Calculated effective electron masses across crystals of space group Pn-3m

Calculations with PBE in FLEUR supply the effective electron masses of 6 crystals of space group Pn-3m, which the following table sets side by side. Before these calculations, PBEsol relaxes the crystal structures. The formula alone fixes the mean atomic mass, so this column is not a computed result.

\begin{tabular}{lrr}
\hline
crystal & electron mass (mₑ) & mean atomic mass (u) \\
\hline
Cu2Se & 0.3 & 68.7 \\
Mg3P2 & 0.3 & 27.0 \\
Na3LiO2 & 0.4 & 18.0 \\
NaLi3O2 & 0.5 & 12.6 \\
Mg3As2 & 0.1 & 44.6 \\
Cu2O & 1.0 & 47.7 \\
\hline
\end{tabular}

Knowing the effective electron mass of a crystal here tells us little about its mean atomic mass.